Computed density and volume per atom of elemental crystals

For 11 elemental crystals, the following table gives the density and volume per atom. These values come from calculations with PBEsol+D3, carried out in GPAW 26.7.0.

| crystal | structure | density (g/cm³) | volume per atom (Å³) |
|---|---|---|---|
| Cl | Cmce | 2.49 | 23.60 |
| Sn | I4_1/amd | 7.49 | 26.33 |
| Ga | P2_1/m | 6.48 | 17.86 |
| As | Pm-3m | 6.49 | 19.16 |
| Pt | fcc | 22.16 | 14.62 |
| Zn | fcc | 8.07 | 13.46 |
| Sb | Pm-3m | 7.13 | 28.35 |
| Sn | Immm | 7.64 | 25.81 |
| Au | bcc | 19.18 | 17.05 |
| Rh | fcc | 12.86 | 13.29 |
| C | P6_3/mmc | 3.57 | 5.58 |

Sb stands out with a volume per atom of 28.35 Å³, the largest in the table, while the volume per atom of C, at 5.58 Å³, is the smallest. Comparing the density with the volume per atom across the table, we find no consistent pattern connecting them. Density can be written as the mean atomic mass divided by the volume per atom. When the mass is measured in u and the volume in Å³, the factor 1.6605 turns this quotient into a density in g/cm³.